Calculations with PBE+D3(BJ) in VASP 6.6.1 gave the mean nearest-neighbour distance, band gap and formation energy of the 17 crystals of space group Pmn2_1 that contain sulfur listed here.

```
crystal,mean nearest-neighbour distance (Å),band gap (eV),formation energy (eV/atom)
WMoTeS3,2.4516,0.644,-0.75
WS2,2.4132,0.000,-0.76
VMoTeS3,2.4126,0.000,-0.80
Sb4Se3S3,2.6008,0.909,-0.32
Bi2S2BrCl,2.7472,1.857,-0.76
BiSbS2I2,2.7724,1.560,-0.59
Nb2TeS3,2.5107,0.000,-0.98
CuSbS2,2.4044,0.000,-0.26
WMoS4,2.4087,0.000,-0.79
WMoSe3S,2.4887,0.779,-0.69
In4Se3S,2.6146,0.473,-0.50
WMoTe2SeS,2.5482,0.595,-0.46
BiSbS2Br2,2.7177,1.699,-0.68
SbAsS3,2.4114,1.017,-0.28
Sb4Se5S,2.6564,0.815,-0.28
Mo2Se3S,2.4629,0.708,-0.76
Sn2SeS3,2.6065,0.790,-0.48
```

- Although VMoTeS3 and SbAsS3 were nearly matched in mean nearest-neighbour distance (2.4126 Å against 2.4114 Å), the band gap came out at 0.000 eV for VMoTeS3 and 1.017 eV for SbAsS3.
- Crystals with a larger mean nearest-neighbour distance mostly had a larger band gap as well.
- One exception was In4Se3S: its mean nearest-neighbour distance was larger than that of SbAsS3 (2.6146 Å against 2.4114 Å), yet its band gap was smaller (0.473 eV against 1.017 eV).
- Averaged over the 3 crystals that contain bismuth, the band gap was 1.705 eV. For the remaining crystals the mean was 0.481 eV.